Longitudinal speed of sound, Poisson's ratio, volume per atom and shear modulus of crystals that contain cobalt

For 14 crystals that contain cobalt, the longitudinal speed of sound, Poisson's ratio, volume per atom and shear modulus given here were calculated with PET-OMat-S, using UPET 0.3.1.

| crystal | longitudinal speed of sound (km/s) | Poisson's ratio | volume per atom (Å³) | shear modulus (GPa) |
|---|---|---|---|---|
| CoIr2Sn3 (Cmmm) | 4.509 | 0.2855 | 19.362 | 69.75 |
| TaAl2Co (Fmmm) | 4.723 | 0.3896 | 14.822 | 33.20 |
| Al4CoPt3 (R3) | 5.005 | 0.3125 | 14.211 | 74.70 |
| Al2Co (Fddd) | 6.170 | 0.3258 | 13.984 | 43.95 |
| NbV5CoRh (Pmm2) | 6.487 | 0.3072 | 13.789 | 89.80 |
| ZrHfCo4 (F-43m) | 5.020 | 0.3109 | 13.570 | 71.29 |
| Hf2CoNi3Si4 (P-4m2) | 5.631 | 0.3161 | 13.483 | 73.98 |
| VCo2SiGe (Cmcm) | 5.573 | 0.4082 | 13.121 | 32.85 |
| CoPtSi2 (P4mm) | 5.328 | 0.3414 | 13.070 | 67.70 |
| ZrCo3P2 (P6/mmm) | 6.415 | 0.3275 | 12.489 | 77.19 |
| TiNbCo4 (P4_122) | 6.319 | 0.2725 | 12.441 | 104.55 |
| Fe5Co3Ni2 (P4/mmm) | 5.433 | 0.3260 | 11.438 | 63.45 |
| Co4Ni3Cu (P-4m2) | 5.717 | 0.2924 | 10.923 | 86.61 |
| CoNiB2 (I-4m2) | 7.694 | 0.3115 | 7.928 | 118.20 |

The Poisson's ratio ranges from 0.2725 for TiNbCo4 to 0.4082 for VCo2SiGe. Taken as a whole, the table shows a tendency for the shear modulus to be lower in crystals whose Poisson's ratio is higher. Not every pair follows the pattern. For ZrCo3P2 and CoIr2Sn3, the Poisson's ratios are 0.3275 and 0.2855, so ZrCo3P2 has the higher Poisson's ratio, yet the shear moduli are 77.19 GPa and 69.75 GPa, and the shear modulus of ZrCo3P2 is the higher one. A further case of this kind is CoNiB2 compared with Co4Ni3Cu. Although CoNiB2 has the higher Poisson's ratio of the two, at 0.3115 against 0.2924, its shear modulus is higher, at 118.20 GPa against 86.61 GPa.